A comparison of longitudinal speed of sound, transverse speed of sound and Poisson's ratio among elemental crystals

For each of 9 elemental crystals, we calculated the longitudinal speed of sound, transverse speed of sound and Poisson's ratio with WC, using Quantum ESPRESSO.

```
crystal,longitudinal speed of sound (km/s),transverse speed of sound (km/s),Poisson's ratio
C (P6_3/mmc),18.03,12.22,0.0759
W (bcc),5.23,2.83,0.2926
Y (fcc),3.95,2.27,0.2547
La (fcc),2.77,1.62,0.2393
Ni (fcc),6.31,3.39,0.2968
Pd (fcc),4.81,2.14,0.3760
C (Ia-3),17.51,12.09,0.0447
Au (fcc),3.28,1.11,0.4352
V (bcc),6.09,2.26,0.4204
```

The Poisson's ratio ranges from 0.0447 for C (Ia-3) to 0.4352 for Au. Sorting the table by transverse speed of sound shows the Poisson's ratio mostly decreasing as the transverse speed of sound increases. Compare Ni and La. The transverse speed of sound of Ni (3.39 km/s) is higher than that of La (1.62 km/s), but the Poisson's ratio of Ni (0.2968) is higher than that of La (0.2393).